## Computed band gap and volume per atom of crystals that contain lithium

The values of band gap and volume per atom shown here for 9 crystals that contain lithium come from PBEsol calculations carried out in CP2K. The mean atomic mass was worked out from the formula of each crystal, not from the calculations.

| crystal | structure | band gap (eV) | volume per atom (Å³) | mean atomic mass (u) |
|---|---|---|---|---|
| NaLiNb2O6 | R3 | 4.00 | 12.1 | 31.17 |
| NaLi7Se4 | P-43m | 2.86 | 18.8 | 32.29 |
| Li2Ga2S3O | Pc | 2.75 | 17.3 | 33.19 |
| NaLiTa2O6 | Cmmm | 2.34 | 11.5 | 48.78 |
| KLi2Sb | Heusler | 1.28 | 23.2 | 43.68 |
| Li3Al2NiO6 | C2/m | 0.34 | 8.2 | 19.12 |
| LiIn | Fd-3m | 0.00 | 19.8 | 60.88 |
| LiCdPdSn | F-43m | 0.00 | 17.7 | 86.12 |
| Li2BiSbS6 | R-3 | 0.00 | 21.6 | 53.70 |

There is a general tendency here: where the band gap is larger, the mean atomic mass is usually lower. One exception is Li2Ga2S3O against Li3Al2NiO6: Li2Ga2S3O has the larger band gap (2.75 eV against 0.34 eV), yet its mean atomic mass is higher, at 33.19 u compared with 19.12 u. The 3 crystals that contain sodium have a mean band gap of 3.07 eV, compared with 0.73 eV for the rest. PBEsol tends to give band gaps that are smaller than those measured.